Scope: 11 zinc vacancies in crystals that contain oxygen. Quantities: defect formation energy, outward shift of the neighbours and maximum shift of a host atom. Method: SevenNet-0, run in SevenNet.

```
crystal	crystal structure	defect	defect formation energy (eV)	mean outward shift of neighbours (Å)	max. shift of a host atom (Å)
MgZnO2	P3m1	Zn vacancy (site 1 of 3), cell of 35 atoms	5.515	0.332	0.36
Mg2ZnCdO4	P3m1	Zn vacancy, cell of 31 atoms	5.300	0.271	0.38
Zn2Al3GaO8	Cm	Zn vacancy (site 2 of 2), cell of 27 atoms	5.233	0.116	0.17
MgZnSn2O6	R3	Zn vacancy, cell of 39 atoms	4.942	0.134	0.15
Mg2ZnO3	P2_1/m	Zn vacancy, cell of 23 atoms	4.836	0.094	0.12
TiZnO3	R-3	Zn vacancy, cell of 39 atoms	4.637	0.112	0.14
Mg4ZnO5	R-3m	Zn vacancy, cell of 39 atoms	4.424	0.082	0.09
MgZnSiO4	Imma	Zn vacancy, cell of 27 atoms	4.271	0.075	0.11
HfZn2GeO6	R3	Zn vacancy (site 2 of 2), cell of 39 atoms	4.193	0.130	0.28
Mg2ZnCuO4	P-6m2	Zn vacancy, cell of 31 atoms	2.783	0.136	0.19
ZnO	R3m	Zn vacancy, +1% biaxial strain in the (111) plane, cell of 31 atoms	2.508	0.274	0.28
```

The extremes of maximum shift of a host atom are 0.38 Å for the Zn vacancy in Mg2ZnCdO4 and 0.09 Å for the Zn vacancy in Mg4ZnO5. Most crystals with a larger maximum shift of a host atom also show a larger outward shift of the neighbours. The tendency does not hold for the Zn vacancy in HfZn2GeO6 and the Zn vacancy in Mg2ZnCuO4. Although the Zn vacancy in HfZn2GeO6 has the larger maximum shift of a host atom, 0.28 Å against 0.19 Å, its outward shift of the neighbours of 0.130 Å is smaller than the 0.136 Å of the Zn vacancy in Mg2ZnCuO4. Conventions: neutral defects, atoms exchanged with the pure elements.